## Results on band gaps for crystals that contain aluminium

The table below lists the band gaps of 12 crystals that contain aluminium, as calculated with PBEsol in Quantum ESPRESSO. Unlike the other columns, the mean atomic mass was not calculated but derived from the formula.

```
crystal,structure,band gap (eV),mean atomic mass (u)
ScAl3N4,Pm-3m,2.0,23
Al2GaN3,Pm,3.1,28
AlP,P4_2/mnm,1.7,29
SrAlSiH,P3m1,0.4,36
LaAlO3,P-6m2,1.6,43
Y3Al2InN6,Cm,1.4,43
Al3Ga2InP6,Cm,1.4,43
Al2GaAs3,Imm2,1.3,58
AlCu2Ag,F-43m,0.0,65
AlIn3Sb2N2,Pmm2,0.0,80
Zr6AlSb,C2/m,0.0,87
TaAlNiIr,P4mm,0.0,115
```

In general, the higher the mean atomic mass, the smaller the band gap, with some exceptions. LaAlO3 and SrAlSiH form an exception: the higher mean atomic mass belongs to LaAlO3 (43 u, compared with 36 u), whereas its band gap (1.6 eV) is larger than that of SrAlSiH (0.4 eV). Averaged over the 3 crystals that contain gallium, the band gap is 1.9 eV. For the remaining crystals the mean is 0.8 eV.